Data on crystals that contain aluminium: mean nearest-neighbour distance and density

The values in this table are calculated mean nearest-neighbour distance and density for 8 crystals that contain aluminium, obtained with rigid-ion Morse as implemented in LAMMPS 22 Jul 2025. The mean atomic mass is taken from the formula rather than from the calculations.

| crystal | mean nearest-neighbour distance (Å) | mean atomic mass (u) | density (g/cm³) |
|---|---|---|---|
| LiAlSi2O6 (C2/c) | 1.6562 | 18.61 | 3.2 |
| BaAl2Si2O8 (P-3) | 1.7070 | 28.88 | 3.3 |
| Al2Si2O7 (Fd-3m) | 1.8173 | 20.19 | 3.9 |
| MgZrAl2O6 (Imm2) | 1.9092 | 26.55 | 4.6 |
| BaZrAl2O6 (P2_1/m) | 1.8371 | 37.85 | 4.7 |
| Sr3Al2O6 (I4/mmm) | 2.0335 | 37.53 | 4.8 |
| Al2Co3GeO8 (Imm2) | 1.8358 | 30.81 | 5.2 |
| BaAl2SnO6 (Imm2) | 1.9658 | 40.60 | 6.1 |

Where the density is higher, the mean nearest-neighbour distance is mostly larger too. Al2Co3GeO8 departs from this pattern relative to MgZrAl2O6. Its density is higher, 5.2 g/cm³ against 4.6 g/cm³, while its mean nearest-neighbour distance is smaller, 1.8358 Å against 1.9092 Å. The largest mean nearest-neighbour distance in the table belongs to Sr3Al2O6, at 2.0335 Å, and the smallest to LiAlSi2O6, at 1.6562 Å. Calculations of this kind do not show whether all of these crystals can be made. Some exist only on paper.